# Data for crystals of space group Cmmm that contain carbon: maximum zone-centre phonon frequency without LO shift, lattice parameter a and minimum optical phonon frequency

For each of 7 crystals of space group Cmmm that contain carbon, the table gives the maximum zone-centre phonon frequency without LO shift, lattice parameter a and minimum optical phonon frequency as calculated with PBEsol in the unnamed code.

```
crystal,"max. phonon at Γ, no LO shift (cm⁻¹)",a (Å),min. optical phonon at Γ (cm⁻¹)
TiWC,816,6.9580,-71.6
TiSiC,754,6.4898,-216.2
BaMgC4,1903,5.6640,-244.7
SrMgC4,1932,5.5653,-168.3
CaMgC4,1947,5.5185,-140.0
MgBeC4,1956,4.7370,-373.0
Hf2TiC3,674,4.5207,139.9
```

Of the crystals listed, TiWC has the largest lattice parameter a (6.9580 Å) and Hf2TiC3 the smallest (4.5207 Å). Sorting by lattice parameter a does not bring the values of maximum zone-centre phonon frequency without LO shift into any recognizable order. Down the group, the lattice parameter a increases at each step: CaMgC4 5.5185 Å, SrMgC4 5.5653 Å, BaMgC4 5.6640 Å. A negative value in the phonon table stands for an imaginary frequency. The presence of an imaginary frequency means the structure is not stable as given.